For 9 films with (111) faces, the table gives the density of states near the Fermi level and work function as calculated with r2SCAN. The calculations were run in VASP 6.6.1. The crystal structures were relaxed beforehand with a different method, PBE.

```
crystal        crystal structure                    film  DOS within 0.2 eV of the Fermi level (states/eV per atom)  work function (eV)
Cu(111)                        –  8 Å, Cu at the surface                                                       0.33                4.77
Ru(111)                      fcc                   6.6 Å                                                       0.94                5.03
K(111)                       bcc                  12.1 Å                                                       0.72                2.23
YB6(111)                   Pm-3m                   9.5 Å                                                       0.07                4.33
ZrIr3(111)            Cu3Au type                   6.9 Å                                                       1.07                4.83
Cs2TaCl6(111)              Fm-3m                   6.1 Å                                                       1.06                3.17
TiH2(111)               fluorite                   5.1 Å                                                       0.60                4.12
NiSi2(111)              fluorite                  12.6 Å                                                       0.29                4.69
LaBi3(111)            Cu3Au type                   8.7 Å                                                       0.50                3.86
```

I don't see a clear connection between the work function and the density of states near the Fermi level in these results. Compare Cu(111) and ZrIr3(111). Their work functions are 4.77 eV and 4.83 eV, nearly equal, but their densities of states near the Fermi level are 0.33 states/eV per atom and 1.07 states/eV per atom. Of all the crystals here, Ru(111) has the largest work function (5.03 eV), while K(111) has the smallest (2.23 eV).